Computed density, volume per atom and density of states near the Fermi level of crystals of space group Immm

For 18 crystals of space group Immm we calculated the density, volume per atom and density of states near the Fermi level with r2SCAN in the unnamed plane-wave code, and the table collects the results. The mean atomic mass is just the formula's atomic masses averaged, so it is not an output of the calculations.

| crystal | density (g/cm³) | mean atomic mass (u) | volume per atom (Å³) | DOS within 0.2 eV of the Fermi level (states/eV per atom) |
|---|---|---|---|---|
| LiSi | 1.514 | 17.51 | 19.2 | 0.16 |
| TiNb2N3 | 7.392 | 45.95 | 10.3 | 0.42 |
| TaNb2C3 | 9.947 | 67.13 | 11.2 | 0.32 |
| TiSi2 | 4.135 | 34.68 | 13.9 | 0.41 |
| WMo3 | 12.467 | 117.92 | 15.7 | 0.51 |
| Ba2CuO3 | 6.281 | 64.37 | 17.0 | 0.11 |
| Hf3CN2 | 13.387 | 95.92 | 11.9 | 0.24 |
| Zr3CN2 | 7.001 | 52.28 | 12.4 | 0.28 |
| Hf2AlSi2 | 8.812 | 88.03 | 16.6 | 0.39 |
| Zr2NbO6 | 6.374 | 41.26 | 10.7 | 0.66 |
| AlMo3 | 8.508 | 78.71 | 15.4 | 0.71 |
| Sr2CuO3 | 5.487 | 47.80 | 14.5 | 0.11 |
| V3CN2 | 6.112 | 32.14 | 8.7 | 0.71 |
| Ta2VC3 | 11.841 | 74.81 | 10.5 | 0.42 |
| CoNi2Si6 | 5.008 | 38.31 | 12.7 | 0.13 |
| Ti2TaC3 | 8.257 | 52.12 | 10.5 | 0.25 |
| Ba3LaBi2 | 6.272 | 161.48 | 42.8 | 0.83 |
| AlRu3 | 10.171 | 82.55 | 13.5 | 0.89 |

If you scan the density column, the top value belongs to Hf3CN2 with 13.387 g/cm³ and the bottom value to LiSi with 1.514 g/cm³. Roughly speaking, the crystals that have the higher mean atomic mass are also the ones with the higher density, though there are exceptions. One pair that breaks the pattern is Ba3LaBi2 and TaNb2C3. The mean atomic mass of Ba3LaBi2 is 161.48 u and that of TaNb2C3 is 67.13 u, yet the density of Ba3LaBi2, 6.272 g/cm³, is lower than the 9.947 g/cm³ of TaNb2C3. You might expect Ba3LaBi2 to be denser than TaNb2C3, given its heavier atoms. But they take up more room, 42.8 Å³ per atom compared with 11.2 Å³, and since density is mean atomic mass over volume per atom, this decides it. If we split the table, the 4 crystals that contain silicon average 4.867 g/cm³ in density, and the others average 8.535 g/cm³.